Computed maximum shift of a host atom, defect formation energy and maximum gap near the Fermi level for point defects in crystals that contain selenium

For 9 point defects in crystals that contain selenium, the table reports the maximum shift of a host atom, defect formation energy and maximum gap near the Fermi level as calculated with PBE in VASP 6.6.1.

```json
[
  {"crystal": "Sn2SeS3", "crystal structure": "Ima2", "defect": "S interstitial, cell of 25 atoms", "max. shift of a host atom (Å)": 1.19, "defect formation energy (eV)": 1.0, "max. gap near the Fermi level (eV)": 0.22},
  {"crystal": "Mg2Cd3Hg3Se8", "crystal structure": "P222", "defect": "Se interstitial, cell of 33 atoms", "max. shift of a host atom (Å)": 1.04, "defect formation energy (eV)": 1.2, "max. gap near the Fermi level (eV)": 0.29},
  {"crystal": "Cs2Ni3Se4", "crystal structure": "Fmmm", "defect": "Ni-on-Se antisite, cell of 36 atoms", "max. shift of a host atom (Å)": 0.12, "defect formation energy (eV)": 3.3, "max. gap near the Fermi level (eV)": 0.54},
  {"crystal": "CdSe", "crystal structure": "zinc blende", "defect": "Cd vacancy, cell of 31 atoms", "max. shift of a host atom (Å)": 0.18, "defect formation energy (eV)": 2.1, "max. gap near the Fermi level (eV)": 0.68},
  {"crystal": "Zn5Se4S", "crystal structure": "R3m", "defect": "Zn interstitial, cell of 31 atoms", "max. shift of a host atom (Å)": 0.16, "defect formation energy (eV)": 2.7, "max. gap near the Fermi level (eV)": 0.72},
  {"crystal": "MgZn2SeS2", "crystal structure": "P3m1", "defect": "Mg interstitial, cell of 25 atoms", "max. shift of a host atom (Å)": 2.72, "defect formation energy (eV)": 2.0, "max. gap near the Fermi level (eV)": 0.73},
  {"crystal": "Li2Se", "crystal structure": "Immm", "defect": "Cu interstitial, +0.5% biaxial strain in the (110) plane, cell of 25 atoms", "max. shift of a host atom (Å)": 0.03, "defect formation energy (eV)": 2.4, "max. gap near the Fermi level (eV)": 0.74},
  {"crystal": "Mg8TeSe3S4", "crystal structure": "P3m1", "defect": "S interstitial, cell of 49 atoms", "max. shift of a host atom (Å)": 1.15, "defect formation energy (eV)": 0.9, "max. gap near the Fermi level (eV)": 1.61},
  {"crystal": "ZnSe", "crystal structure": "I-4m2", "defect": "Se vacancy, −1% biaxial strain in the (001) plane, cell of 31 atoms", "max. shift of a host atom (Å)": 0.76, "defect formation energy (eV)": 3.4, "max. gap near the Fermi level (eV)": 1.61}
]
```

Crystals with a larger maximum shift of a host atom tend to have a lower defect formation energy, though not in every case. Compared with the Cu interstitial in Li2Se, the Se vacancy in ZnSe has a larger maximum shift of a host atom (0.76 Å against 0.03 Å) and still a defect formation energy that is higher (3.4 eV against 2.4 eV). The defects are neutral, and their energies refer to atoms exchanged with the pure elements.